# Band gaps of crystals of space group Cm that contain sulfur

Here you will find calculated values of the band gaps for 9 crystals of space group Cm that contain sulfur. The calculations were done with PBE in FLEUR MaX-R8.1. Structural relaxation was done beforehand with PBEsol, and the values here were calculated on those structures. Unlike the other columns, the mean atomic mass was not calculated but taken from the formula of each crystal.

| crystal | mean atomic mass (u) | band gap (eV) |
|---|---|---|
| Ge6Te2Se3S | 80.0 | 0.31 |
| Zn2SeS | 60.4 | 1.72 |
| MgZn2CdSe2S2 | 61.2 | 1.69 |
| Hg4Se3S | 133.9 | 0.00 |
| Cd4Se3S | 89.8 | 0.75 |
| Cd5PbSe4S2 | 95.8 | 0.79 |
| Hg5PbSe4S2 | 132.5 | 0.00 |
| Ge4TeSeS2 | 70.2 | 0.26 |
| Ge2SeS | 64.1 | 0.26 |

If the table is split into the 3 crystals that contain cadmium and the rest, the mean band gap is 1.08 eV for the first group and 0.42 eV for the second. The mean atomic mass and the band gap tend to run in opposite directions here: a higher mean atomic mass usually comes with a smaller band gap. Not every pair follows the trend. Cd5PbSe4S2, whose mean atomic mass is higher than that of Ge2SeS (95.8 u versus 64.1 u), has a band gap of 0.79 eV, which is larger than the 0.26 eV found for Ge2SeS. Likewise, Cd4Se3S has a higher mean atomic mass than Ge4TeSeS2 (89.8 u and 70.2 u), yet the band gap of Cd4Se3S (0.75 eV) is larger than the band gap of Ge4TeSeS2 (0.26 eV).